# Bulk modulus and shear modulus of crystals that contain aluminium

The table gives the bulk modulus and shear modulus calculated for 12 crystals that contain aluminium. The calculations were performed with UPET at the PET-OMat-S level.

```
crystal        structure  bulk modulus (GPa)  shear modulus (GPa)
Al2Ni3Pt3           Pmmm               198.9                80.62
Zr2AlInN4           Cmmm               189.3                73.95
Al3CoRu2            Pmmm               186.7               103.91
Hf2MnAl2Mo          Amm2               137.5                66.11
Y2AlGaPd8           Cmmm               127.1                44.82
Al4CoNi             R-3m               110.6                42.27
Al2Cu3Ag3           R-3m               109.6                26.34
AlIn4B3Sb4As4       Imm2                56.5                21.22
Gd3AlGe            Pm-3m                55.6                54.56
AlGaIn3Sb5            P1                39.5                21.10
Al2GaInSe2S4          Pm                25.1                12.35
ScAlBr5Cl             P1                23.9                20.37
```

The highest bulk modulus in the table is found for Al2Ni3Pt3 (198.9 GPa), and the lowest for ScAlBr5Cl (23.9 GPa). In most cases, the bulk modulus is higher where the shear modulus is higher. Contrary to this tendency, Gd3AlGe has a higher shear modulus than Al4CoNi (54.56 GPa against 42.27 GPa), while its bulk modulus is lower (55.6 GPa against 110.6 GPa).